## Computed shear modulus, transverse speed of sound, elastic constant C33 and longitudinal speed of sound of crystals that contain niobium

I calculated the shear modulus, transverse speed of sound, elastic constant C33 and longitudinal speed of sound of 16 crystals that contain niobium with PBEsol in VASP 6.6.1. The results are in the table.

| crystal | shear modulus (GPa) | transverse speed of sound (km/s) | C33 (GPa) | longitudinal speed of sound (km/s) |
|---|---|---|---|---|
| NbMo2CN2 (P3m1) | 215.3 | 4.962 | 767.15 | 8.59 |
| NbReW2 (P4mm) | 138.9 | 2.861 | 500.87 | 5.37 |
| Zr2NbCN2 (P3m1) | 175.9 | 4.834 | 465.26 | 8.25 |
| NbAlC2 (P4/mmm) | 159.5 | 5.264 | 433.46 | 9.05 |
| NbNi3 (P6_3/mmc) | 101.3 | 3.282 | 405.88 | 6.27 |
| TiNbRu6 (P4/mmm) | 130.2 | 3.431 | 400.17 | 6.45 |
| NbGaN2 (P3m1) | 61.1 | 3.086 | 379.61 | 6.52 |
| NbAlCoRu (P4mm) | 78.9 | 3.038 | 368.45 | 6.14 |
| NbNiRuSi2 (I-4m2) | 86.7 | 3.396 | 367.08 | 6.65 |
| Nb2Si2CN (P4mm) | 135.1 | 4.556 | 338.89 | 8.04 |
| TaNb2Ru3 (P4/mmm) | 67.5 | 2.376 | 328.87 | 5.38 |
| TaNbNi2 (P4/mmm) | 53.7 | 2.136 | 307.51 | 4.96 |
| Li2NbVO6 (R-3) | 103.3 | 4.904 | 291.77 | 8.18 |
| NbBiO4 (I4_1/amd) | 33.9 | 2.281 | 239.57 | 5.07 |
| Li2NbBiO6 (R3) | 28.8 | 2.230 | 103.14 | 4.33 |
| TaNbTe8 (P422) | 20.9 | 1.685 | 85.83 | 3.00 |

In most cases, the crystal with the higher longitudinal speed of sound also has the higher transverse speed of sound. An exception is Zr2NbCN2: its longitudinal speed of sound is higher than that of Li2NbVO6 (8.25 km/s against 8.18 km/s), yet its transverse speed of sound is lower (4.834 km/s against 4.904 km/s). The longitudinal speed of sound ranges from 3.00 km/s for TaNbTe8 to 9.05 km/s for NbAlC2.